## Crystals that contain sulfur compared by mean nearest-neighbour distance, elastic constant C33 and elastic constant C44

This entry covers 8 crystals that contain sulfur. Their mean nearest-neighbour distance, elastic constant C33 and elastic constant C44 were calculated with SevenNet-l3i5, using SevenNet.

```
crystal     structure  mean nearest-neighbour distance (Å)  C33 (GPa)  C44 (GPa)
Mg2ZnCdS4      P4/mmm                                 2.65      114.5      38.66
CoNi2SO6           R3                                 1.81      206.9      29.65
ZnPbS2           R-3m                                 2.70      116.6      15.99
ZnCd5Se3S3       P3m1                                 2.57       87.1      13.42
V4SeS7            R3m                                 2.32       54.6      12.76
MnCd4S5          P3m1                                 2.52       86.5      12.44
Cd6TeSe2S3       P3m1                                 2.62       75.6      12.40
Sn2TeS         P4/mmm                                 3.06      108.0      11.77
```

Sn2TeS has the largest mean nearest-neighbour distance in the table, at 3.06 Å. CoNi2SO6 has the smallest, at 1.81 Å. The mean nearest-neighbour distance and the elastic constant C44 show no clear relation in this table. Mg2ZnCdS4 and Cd6TeSe2S3 match closely in mean nearest-neighbour distance (2.65 Å, 2.62 Å). Their elastic constant C44 values of 38.66 GPa and 12.40 GPa do not.